We calculate the ionisation energy, electron affinity and band gap of 15 films that contain silicon with HSE06@PBE in GPAW and collect the values in the table below. The calculations start from structures already relaxed with PBEsol.

```
crystal	crystal structure	film	ionisation energy (eV)	electron affinity (eV)	band gap (eV)
BaTlSiH(11-20)	P3m1	6.8 Å	3.999	3.417	0.582
SiGe4(100)	C2/m	17.2 Å, H-capped	4.728	3.453	1.276
Zn5Si5Te2C5S3(11-20)	–	8 Å, Te at the surface	4.999	3.540	1.459
HfSiC2(11-20)	R3m	9.9 Å	4.140	2.639	1.501
SiGe(0001)	R-3m	12.8 Å, H-capped	4.896	3.312	1.583
Si3GeSn2(100)	Imm2	6.2 Å, H-capped	4.950	3.276	1.675
SiGe2(11-20)	P3m1	7.9 Å, H-capped	4.906	3.072	1.835
Si3Sn(11-20)	R3m	6.0 Å, H-capped	5.164	3.087	2.077
ZnSiN2(11-20)	R3m	4.6 Å	6.558	4.195	2.363
Al2SiGeO7(010)	Cm	3.9 Å	7.098	4.136	2.962
LaTaSi2O8(100)	I-4m2	3.4 Å	7.941	4.164	3.776
NaSi2N3(110)	Cmc2_1	4.8 Å	5.092	1.177	3.915
SiGeO4(001)	C2	19.0 Å	9.703	4.968	4.735
SiO2(0001)	–	7 Å, O at the surface	9.891	4.358	5.533
Cs2SiF6(110)	Fm-3m	12.5 Å	9.661	1.073	8.588
```

Crystals with a higher ionisation energy mostly have a larger band gap as well. Compare Zn5Si5Te2C5S3(11-20) with SiGe(0001): Zn5Si5Te2C5S3(11-20) has the higher ionisation energy (4.999 eV versus 4.896 eV) but the smaller band gap (1.459 eV versus 1.583 eV).

ZnSiN2(11-20) and NaSi2N3(110) form one more exception. ZnSiN2(11-20) has the higher ionisation energy, 6.558 eV against 5.092 eV, but the band gap of ZnSiN2(11-20), at 2.363 eV, is smaller than the 3.915 eV we find for NaSi2N3(110). SiGeO4(001) and Cs2SiF6(110) have nearly the same ionisation energy (9.703 eV and 9.661 eV) but clearly different band gaps (4.735 eV and 8.588 eV).